### A survey of crystals with the bcc structure by calculated lattice parameter a, density of states near the Fermi level and density

Listed below are 13 crystals with the bcc structure, each with its lattice parameter a, density of states near the Fermi level and density as calculated with PBEsol in CP2K.

\begin{tabular}{lrrr}
\hline
crystal & a (Å) & DOS within 0.2 eV of the Fermi level (states/eV per atom) & density (g/cm³) \\
\hline
Pt & 3.12 & 0.957 & 21.254 \\
Ca & 4.42 & 1.601 & 1.539 \\
Fe & 2.80 & 0.912 & 8.436 \\
Sb & 3.80 & 0.618 & 7.388 \\
Ta & 3.28 & 1.299 & 16.989 \\
Ag & 3.23 & 0.279 & 10.617 \\
Bi & 3.98 & 0.644 & 11.031 \\
Ti & 3.21 & 2.145 & 4.785 \\
Al & 3.23 & 0.417 & 2.661 \\
Au & 3.24 & 0.283 & 19.238 \\
W & 3.16 & 0.453 & 19.434 \\
Li & 3.44 & 0.458 & 0.569 \\
Ba & 4.94 & 1.137 & 3.776 \\
\hline
\end{tabular}

Of the crystals listed, Ti has the highest density of states near the Fermi level, 2.145 states/eV per atom, and Ag the lowest, 0.279 states/eV per atom. Here the density and the density of states near the Fermi level appear to vary independently of each other.